# Computed Debye temperature, longitudinal speed of sound, bulk modulus and refractive index for crystals that contain arsenic

This table contains the Debye temperature, longitudinal speed of sound, bulk modulus and refractive index of 13 crystals that contain arsenic. All values were obtained from calculations with PBEsol in VASP.

| crystal | structure | elastic Debye temperature (K) | longitudinal speed of sound (km/s) | bulk modulus (GPa) | long-wavelength refractive index |
|---|---|---|---|---|---|
| LiAsF6 | R-3 | 325 | 3.51 | 18.43 | 1.4 |
| InAsO3 | R3m | 289 | 4.75 | 83.00 | 2.0 |
| CaBiAsO6 | P312 | 408 | 5.35 | 102.41 | 2.1 |
| K2TaAsO6 | Fm-3m | 690 | 7.81 | 194.93 | 2.2 |
| Al4As3P | R3m | 409 | 6.20 | 75.62 | 3.0 |
| Al4As3P | I-42m | 409 | 6.20 | 75.76 | 3.0 |
| Al6As5P | Pm | 400 | 6.07 | 74.65 | 3.1 |
| Al2GaAsP2 | P3m1 | 437 | 6.44 | 80.85 | 3.1 |
| Al6SbAs4P | Cm | 369 | 5.76 | 71.68 | 3.1 |
| Al2BAsP2 | Imm2 | 549 | 7.55 | 98.39 | 3.2 |
| Mg3AsP | P-3m1 | 374 | 5.74 | 60.46 | 3.2 |
| Au6AsPS6 | R3 | 136 | 2.40 | 35.38 | 3.3 |
| ZrTiCo2As2 | P-4m2 | 473 | 6.31 | 173.04 | 4.3 |

Among these crystals, the refractive index is highest for ZrTiCo2As2 (4.3) and lowest for LiAsF6 (1.4). For the crystals considered here, the longitudinal speed of sound and the refractive index vary largely independently of each other. Averaged over the 3 crystals that contain oxygen, the refractive index is 2.1. For the others, the mean is 3.1. In longitudinal speed of sound, Al4As3P (I-42m) and ZrTiCo2As2 are almost equal, at 6.20 km/s and 6.31 km/s. In refractive index, by contrast, they differ distinctly, at 3.0 and 4.3.